Results for crystals that contain zinc: density, minimum direct gap and volume per atom

The following 6 crystals that contain zinc were calculated with PBE+U. The program was VASP 6.6.1. The table shows their density, minimum direct gap and volume per atom.

\begin{tabular}{lrrr}
\hline
crystal & density (g/cm³) & minimum direct gap (eV) & volume per atom (Å³) \\
\hline
MgZnO2 (P-4m2) & 4.232 & 2.347 & 11.9 \\
MgZnO2 (P3m1) & 4.231 & 2.263 & 11.9 \\
MgZn2O3 (P3m1) & 4.865 & 2.144 & 11.6 \\
ZnPbS2 (P3m1) & 5.293 & 1.596 & 26.4 \\
ZnSe (zinc blende) & 5.175 & 1.484 & 23.2 \\
Zn4Se3O (R3m) & 5.288 & 0.198 & 20.2 \\
\hline
\end{tabular}

A trend is visible. Crystals with a higher density mostly show a larger volume per atom. MgZn2O3 is an exception. Its density is higher than that of MgZnO2 (P3m1) (4.865 g/cm³ against 4.231 g/cm³). Yet its volume per atom, 11.6 Å³, is smaller than that of MgZnO2 (P3m1), 11.9 Å³. Density can be computed directly. Divide the mean atomic mass in u by the volume per atom in Å³. Then multiply by 1.6605 to obtain g/cm³. Of all entries, ZnPbS2 has the largest volume per atom (26.4 Å³). At the other end stands MgZn2O3, with 11.6 Å³.